Calculated with MACE-MPA-0 in MACE 0.3.16, the minimum optical phonon frequency and shear modulus of 9 crystals of space group Amm2 that contain lead are collected in the table below.

```
crystal    min. optical phonon at Γ (cm⁻¹)  shear modulus (GPa)
Li8SnPbO8                             92.7                 40.6
NbInPb2O6                             44.8                 31.2
SrRu2PbO6                             45.6                 50.7
SrSc4PbO8                             40.7                 65.3
Ba2TiPbO6                             67.7                 48.3
Ge3Pb4C                               28.9                 15.7
ZrTiPb2O6                             36.8                 25.2
ZrSiPb2O6                             43.1                 35.0
Si5Pb3                                17.7                  9.8
```

Crystals with a higher minimum optical phonon frequency mostly have a higher shear modulus as well. With a minimum optical phonon frequency of 92.7 cm⁻¹, Li8SnPbO8 exceeds SrSc4PbO8 (40.7 cm⁻¹) in this respect, yet the shear modulus of Li8SnPbO8, 40.6 GPa, is lower than that of SrSc4PbO8, 65.3 GPa. The minimum optical phonon frequency ranges from 17.7 cm⁻¹ for Si5Pb3 to 92.7 cm⁻¹ for Li8SnPbO8.